The table below lists the energy above the bulk and band gap of 10 sheets that contain sulfur, all calculated with PBE+D3(BJ) in GPAW.

```
crystal,form,energy above the bulk (J/m²),band gap (eV)
Ga6SeS5,2 layers,0.3,1.86
GeSnSe3S,2 layers,0.4,0.31
Sb4Te3Se2S,single layer,0.4,0.72
Zr2TiSe3S3,2 layers,0.5,0.16
TiWSe2S2,single layer,0.6,0.00
ZrPdWS6,2 layers,0.6,0.00
Ta2Nb2Se7S,2 layers,0.6,0.00
WMoTeS3,2 layers,0.6,0.63
Pt2Te2SeS,2 layers,0.9,0.00
Ta4SeS,2 layers,1.2,0.00
```

Here the energy above the bulk and the band gap tend to move in opposite directions. Check WMoTeS3 and Zr2TiSe3S3 for yourself. WMoTeS3 has the higher energy above the bulk (0.6 J/m², against 0.5 J/m² for Zr2TiSe3S3), yet its band gap (0.63 eV) is larger than that of Zr2TiSe3S3 (0.16 eV). In this set, no crystal has an energy above the bulk above that of Ta4SeS (1.2 J/m²), and none has one below that of Ga6SeS5 (0.3 J/m²).